The values in this table are calculated band gap and mean nearest-neighbour distance for 11 crystals of four elements, obtained with rSCAN as implemented in VASP. Unlike the other columns, the mean atomic mass follows directly from each formula.

| crystal | structure | mean atomic mass (u) | band gap (eV) | mean nearest-neighbour distance (Å) |
|---|---|---|---|---|
| MgTaVO6 | Cm | 39 | 2.702 | 1.81 |
| Ba2SrTi3O9 | P4mm | 43 | 2.178 | 2.09 |
| NbCr2MoN4 | P3m1 | 44 | 0.000 | 2.08 |
| Ti3Nb3Al2C4 | P-3m1 | 44 | 0.000 | 2.27 |
| ScGa2InN4 | P2/m | 44 | 1.293 | 2.16 |
| Ba2YCu3O7 | Pmmm | 51 | 0.000 | 2.08 |
| Mg4PbAs2P2 | P4/mmm | 57 | 0.000 | 2.62 |
| Ba2SrSn3O9 | P4/mmm | 57 | 1.693 | 2.21 |
| Hf3Ti2Nb2C7 | Imm2 | 64 | 0.000 | 2.23 |
| BaCaMg4Sb4 | P2/m | 76 | 1.063 | 2.96 |
| LaBiTe2F2 | P3m1 | 107 | 1.245 | 2.73 |

The largest mean nearest-neighbour distance in the table belongs to BaCaMg4Sb4, at 2.96 Å, and the smallest to MgTaVO6, at 1.81 Å. A larger mean nearest-neighbour distance is, as a rule, accompanied by a higher mean atomic mass. Compare Ti3Nb3Al2C4 and Ba2YCu3O7: the mean nearest-neighbour distance is 2.27 Å for Ti3Nb3Al2C4 and 2.08 Å for Ba2YCu3O7, while the mean atomic mass is 44 u and 51 u. So the crystal with the larger mean nearest-neighbour distance here has the lower mean atomic mass.